Table of layer spacing and mean nearest-neighbour distance, calculated with PBE+D3(BJ) in VASP, covering 14 sheets that contain nitrogen.

| crystal | form | layer spacing (Å) | mean nearest-neighbour distance (Å) |
|---|---|---|---|
| HfPbPN | 3 layers | 7.266 | 2.44 |
| Hf2IBrN2 | turned 180°, I over Hf | 10.086 | 2.41 |
| HfBrN | 3 layers | 9.749 | 2.37 |
| NbIN | turned 180°, I over N | 11.752 | 2.35 |
| ZrHfN2Cl2 | 3 layers | 9.187 | 2.33 |
| LaNbN2Cl2 | 2 layers | 9.223 | 2.32 |
| Bi3N4 | parallel, N over a deeper N | 10.457 | 2.31 |
| TiIN | 3 layers | 8.883 | 2.27 |
| HfTiN2Cl2 | 2 layers | 7.945 | 2.20 |
| TiBrN | 2 layers | 8.290 | 2.20 |
| HfTi3N4Cl4 | 2 layers | 7.841 | 2.16 |
| Ti2BrN2F | 2 layers | 7.142 | 2.10 |
| Zn2NCl | 4 layers | 6.490 | 2.06 |
| SiPbN2 | 3 layers | 7.188 | 1.89 |

Where the mean nearest-neighbour distance is larger, the layer spacing tends to be larger as well. The trend fails for HfPbPN and Bi3N4. Although the mean nearest-neighbour distance of HfPbPN is larger (2.44 Å, against 2.31 Å), its layer spacing is smaller, at 7.266 Å against 10.457 Å. Range of layer spacing: from 6.490 Å for Zn2NCl up to 11.752 Å for NbIN. NbIN and ZrHfN2Cl2 have nearly the same mean nearest-neighbour distance (2.35 Å and 2.33 Å) but clearly different layer spacings (11.752 Å and 9.187 Å). Taking only the 3 crystals that contain iodine gives a mean layer spacing of 10.240 Å. All other entries give 8.253 Å.